Results for crystals of the CsCl type that contain manganese: net spin moment per atom and lattice parameter a

Using VASP at the r2SCAN level, we obtain the net spin moment per atom and lattice parameter a of 8 crystals of the CsCl type that contain manganese, listed in the table.

```
crystal  net moment per atom (μB)  a (Å)
MnCo                         2.03  2.843
MnRu                         1.57  2.997
MnRh                         2.07  3.025
MnAl                         1.60  3.025
MnPt                         2.33  3.113
MnAu                         2.16  3.210
MgMn                         0.00  3.283
MnCd                         2.06  3.317
```

Comparing the lattice parameter a with the net spin moment per atom, we see no consistent pattern.